We calculated the band gaps of 15 crystals that contain chlorine. The method was mBJ. The calculations ran in VASP. Before these calculations, all structures were relaxed with r2SCAN. Note the difference between the columns. The mean atomic mass follows from the formula, not from the calculations.

| crystal | structure | mean atomic mass (u) | band gap (eV) |
|---|---|---|---|
| Rb2Au2I5Cl | Cm | 123 | 0.620 |
| Cu5Cl4F | I4/mmm | 48 | 0.983 |
| Au5Cl4F | I4/mmm | 115 | 1.478 |
| Cs2TeI3Cl3 | Fmm2 | 98 | 2.112 |
| Ag5Cl4F | I4/mmm | 70 | 2.223 |
| Rb2InAgCl6 | Fm-3m | 61 | 2.451 |
| RbKInAgCl6 | F-43m | 56 | 2.465 |
| Tl2AgBiCl6 | Fm-3m | 94 | 2.536 |
| K3Sb2Cl9 | P321 | 49 | 2.980 |
| Cs2TeCl6 | Fm-3m | 67 | 3.234 |
| Cs6IClO2 | P-6m2 | 99 | 3.557 |
| Cs6Se2ICl | P-6m2 | 112 | 3.707 |
| Cs6S2ICl | P-6m2 | 102 | 3.938 |
| CsSrCl3 | cubic perovskite | 65 | 7.345 |
| Na5Cl4F | I4/mmm | 28 | 8.542 |

The mean atomic mass does not tell us much about the band gap here.